Electron affinity, band gap and ionisation energy for a set of films with (001) faces

The table below lists the electron affinity, band gap and ionisation energy of 10 films with (001) faces, all calculated with PBE in Quantum ESPRESSO 7.5.

| crystal | crystal structure | film | electron affinity (eV) | band gap (eV) | ionisation energy (eV) |
|---|---|---|---|---|---|
| Sr2ZrHfO6(001) | P2_1/c | 8.8 Å | 2.2 | 3.6 | 5.732 |
| TaAlO4(001) | P2/c | 4.9 Å | 4.0 | 2.8 | 6.767 |
| KIO4(001) | I4_1/a | 9.7 Å | 5.2 | 2.5 | 7.796 |
| Si(001) | C2/m | 11.1 Å, H-capped | 3.9 | 1.1 | 5.001 |
| SrCO3(001) | Pnma | 4.3 Å | 1.3 | 3.6 | 4.937 |
| CO2(001) | P4_12_12 | 12.7 Å | 3.5 | 5.6 | 9.152 |
| MgTi2O5(001) | Cmcm | 10.1 Å | 3.9 | 2.2 | 6.113 |
| ZnO(001) | rock salt | 4.3 Å | 4.5 | 0.8 | 5.266 |
| ScTaO4(001) | P2/c | 7.7 Å | 3.5 | 3.0 | 6.475 |
| CdSbS2Cl(001) | Pnma | 6.4 Å | 4.4 | 1.2 | 5.566 |

Of the crystals listed, CO2(001) has the largest band gap, 5.6 eV, and ZnO(001) the smallest, 0.8 eV. The electron affinity and the band gap run roughly against each other: a larger electron affinity usually comes with a smaller band gap. KIO4(001) and Si(001) show that the rule can fail. The electron affinity is larger for KIO4(001) (5.2 eV) than for Si(001) (3.9 eV), whereas the band gap is larger for KIO4(001) (2.5 eV) than for Si(001) (1.1 eV).